## Worked example: densities of states near the Fermi level of crystals that contain nickel

For this exercise we take 13 crystals that contain nickel and tabulate their densities of states near the Fermi level, values that were calculated with PBE using FLEUR. Before these calculations, the structures were relaxed with PBEsol, a different method. Only the mean atomic mass does not stem from the calculations, since the formula already determines it.

| crystal | structure | DOS within 0.2 eV of the Fermi level (states/eV per atom) | mean atomic mass (u) |
|---|---|---|---|
| Ni3Sb | Pmmn | 0.72 | 74.5 |
| Zn3GaNi3Sb | Amm2 | 0.41 | 70.5 |
| ZnNi | P4/mmm | 0.30 | 62.0 |
| NiCuRhRu | F-43m | 1.08 | 81.6 |
| NiRu2SiGe2 | P3m1 | 0.96 | 72.4 |
| Al2CoNi | Pmma | 0.56 | 42.9 |
| NiAuPdSn | P3m1 | 0.50 | 120.2 |
| GaNi2Bi | Pmc2_1 | 0.34 | 99.0 |
| Ti2NiIr | Heusler | 0.98 | 86.7 |
| TiAlNi2 | Heusler | 0.85 | 48.1 |
| Fe2Co2Ni3Pd | Pmm2 | 0.72 | 64.0 |
| Zn2Ni2SbAs | P4mm | 0.41 | 74.1 |
| Fe3Ni4Pt | R-3m | 1.00 | 74.7 |

The density of states near the Fermi level is highest for NiCuRhRu, at 1.08 states/eV per atom, and lowest for ZnNi, at 0.30 states/eV per atom. In this set of crystals, knowing the mean atomic mass tells us little about the density of states near the Fermi level. Although the mean atomic mass of Zn2Ni2SbAs (74.1 u) is close to that of Fe3Ni4Pt (74.7 u), the two crystals differ clearly in density of states near the Fermi level, with 0.41 states/eV per atom and 1.00 states/eV per atom. Averaging the density of states near the Fermi level over the 3 crystals that contain zinc gives 0.37 states/eV per atom, compared with 0.77 states/eV per atom for the rest.